Formation energy and Drude plasma energy computed for crystals of space group P3m1 that contain nitrogen

The table lists the formation energy and Drude plasma energy of 11 crystals of space group P3m1 that contain nitrogen. All values were calculated with PBE in VASP.

```
crystal   formation energy (eV/atom)  Drude plasma energy (eV)
Hf2TiCN2                       −1.51                      5.90
HfTi2CN2                       −1.47                      5.63
Ti2NbCN2                       −1.31                      6.09
Hf2VCN2                        −1.29                      4.26
Ti2VCN2                        −1.28                      5.00
Zr2VCN2                        −1.25                      4.17
HfTiSnN3                       −1.01                      3.75
NbAlN2                         −0.89                      3.16
TaVN                           −0.84                      4.97
NbCrCN                         −0.37                      3.58
CrWN2                          −0.32                      2.97
```

The Drude plasma energy ranges from 2.97 eV for CrWN2 to 6.09 eV for Ti2NbCN2. In most cases, a higher Drude plasma energy goes with a lower formation energy. The trend does not hold for TaVN relative to Zr2VCN2. The Drude plasma energy is higher for TaVN (4.97 eV) than for Zr2VCN2 (4.17 eV). The formation energy of TaVN (−0.84 eV/atom) is nonetheless higher than that of Zr2VCN2 (−1.25 eV/atom). Consider the series Ti2VCN2 5.00 eV, Zr2VCN2 4.17 eV, Hf2VCN2 4.26 eV, in which one element descends a group of the periodic table. The Drude plasma energy follows no single direction from member to member. The mean Drude plasma energy is 5.27 eV over the 5 crystals that contain titanium. Over all other crystals it is 3.85 eV.